**Computed density of states near the Fermi level and work function of films that contain zirconium**

Calculated density of states near the Fermi level and work function of 8 films that contain zirconium are collected in the table. All values were obtained with r2SCAN in GPAW 26.7.0. Prior to these calculations, the structures were relaxed with PBE.

```
crystal	crystal structure	film	DOS within 0.2 eV of the Fermi level (states/eV per atom)	work function (eV)
ZrTa2C3(010)	Pmmn	6.8 Å	0.24	3.4
ZrTi2TaSi4(010)	–	14 Å, Ta at the surface	0.52	3.5
ZrTiGe2(010)	Amm2	7.7 Å	0.70	3.7
Zr3Al(111)	–	8 Å, Al at the surface	1.69	4.1
ZrSi2(001)	Cmcm	5.5 Å	0.47	4.3
ZrNbZn2(010)	Amm2	7.9 Å	1.01	3.5
ZrC(001)	rock salt	11.8 Å	0.14	4.1
ZrTiSi2(010)	P2_1/m	7.4 Å	0.53	3.8
```

Ordering the crystals by density of states near the Fermi level does not produce a recognizable trend in the work function. Values of the work function lie between 3.4 eV, for ZrTa2C3(010), and 4.3 eV, for ZrSi2(001).